Calculations with PET-OMat-S+D3(BJ) in UPET 0.3.1 yield the estimated Vickers hardness, elastic constant C44 and elastic constant C11 of 11 crystals that contain phosphorus, which the table collects. Only the mean atomic mass comes from the formula. It is not an outcome of the calculations.

| crystal | estimated Vickers hardness (GPa) | C44 (GPa) | C11 (GPa) | mean atomic mass (u) |
|---|---|---|---|---|
| Al2GaAsP2 (I-4m2) | 7 | 58.29 | 150.4 | 43.4 |
| Al4AsP3 (P-4m2) | 7 | 58.12 | 152.7 | 34.5 |
| Ga4InAsP4 (I-4) | 6 | 56.05 | 122.1 | 59.3 |
| AlGaIn2P4 (P-4m2) | 6 | 49.04 | 131.7 | 56.3 |
| AlIn2As2P (I-4m2) | 5 | 40.73 | 110.9 | 72.9 |
| GaInP2 (P3m1) | 6 | 31.61 | 119.7 | 61.6 |
| In4Sb3P (P-43m) | 3 | 27.59 | 63.2 | 106.9 |
| InP (wurtzite) | 5 | 26.34 | 107.6 | 72.9 |
| In2AsP (P3m1) | 4 | 23.07 | 96.3 | 83.9 |
| In3As2P (P6_3mc) | 4 | 22.28 | 92.0 | 87.5 |
| Ga4In4Sb4AsP3 (P3m1) | 4 | 21.30 | 93.7 | 87.1 |

As a tendency, the elastic constant C11 is lower in those crystals whose mean atomic mass is higher. The highest elastic constant C11 in the table belongs to Al4AsP3, the lowest elastic constant C11 to In4Sb3P. The mean elastic constant C11 is 136.4 GPa for the 4 crystals that contain aluminium and 99.2 GPa for the others.

The calculations say nothing about whether each of these crystals can be made. Some of them have so far existed only on paper.